The table lists the band gap and volume per atom of 12 crystals that contain iodine, calculated with r2SCAN in VASP.

\begin{tabular}{lrrr}
\hline
crystal & structure & band gap (eV) & volume per atom (Å³) \\
\hline
Li4I3Cl & Pm-3m & 4.9 & 25.0 \\
Na3LiI4 & Pm-3m & 4.6 & 32.2 \\
CaI2 & rutile & 3.8 & 42.9 \\
KTlPb2I6 & Amm2 & 2.7 & 42.6 \\
CsI3 & Pnma & 2.1 & 50.0 \\
Bi4SeS3I4 & Pm & 2.0 & 33.4 \\
Bi2Se2IBr & Pmn2\_1 & 1.8 & 33.4 \\
RbSnI3 & cubic perovskite & 0.5 & 48.3 \\
MgHf2IN3 & P4/mmm & 0.0 & 14.9 \\
MgHf4ZnI2N6 & I4/mmm & 0.0 & 14.9 \\
K2TaI6 & Fm-3m & 0.0 & 41.3 \\
Ag2I3 & R-3c & 0.0 & 32.2 \\
\hline
\end{tabular}

No clear relation between volume per atom and band gap was seen in this table.